Calculated density of states near the Fermi level and volume per atom of crystals of four elements

For 10 crystals of four elements, we calculated the density of states near the Fermi level and volume per atom with r2SCAN, using VASP 6.6.1, and the results are collected in the table below. No calculation is needed for the mean atomic mass, which follows from the formula of each crystal.

```
crystal	DOS within 0.2 eV of the Fermi level (states/eV per atom)	mean atomic mass (u)	volume per atom (Å³)
ZnSi2GeN4 (I-4)	0.08	31.28	11.24
TaNbMo2C2 (P3m1)	0.35	81.63	13.25
ZrHf2NbN4 (P-6m2)	0.39	74.64	11.42
WMoSi2C4 (P3m1)	0.42	48.00	11.50
ZrTaWN3 (P3m1)	0.43	83.01	10.92
ZrHfV2Si4 (Pmm2)	0.43	60.49	15.62
CoNi2Mo2Si4 (P3m1)	0.44	53.40	13.85
TiRuWC (P-6m2)	0.48	86.20	12.68
Ta2Si3Ge3C2 (R3m)	0.52	68.81	16.41
InAuPdBi (F-43m)	0.83	156.80	21.46
```

Of all the entries, InAuPdBi reaches the largest volume per atom, 21.46 Å³, whereas ZrTaWN3 shows the smallest, 10.92 Å³. In general, the density of states near the Fermi level is higher where the volume per atom is larger, although the trend is not strict.

The trend does not hold for TaNbMo2C2 and ZrTaWN3. Although the volume per atom of TaNbMo2C2, 13.25 Å³, is larger than that of ZrTaWN3, 10.92 Å³, its density of states near the Fermi level is lower, at 0.35 states/eV per atom against 0.43 states/eV per atom. The comparison of ZrHfV2Si4 with TiRuWC departs from the tendency as well, since ZrHfV2Si4 has the larger volume per atom, 15.62 Å³ compared with 12.68 Å³, while its density of states near the Fermi level is lower, at 0.43 states/eV per atom against 0.48 states/eV per atom. The calculations do not establish that every crystal listed here can be made, and a few of them exist only on paper.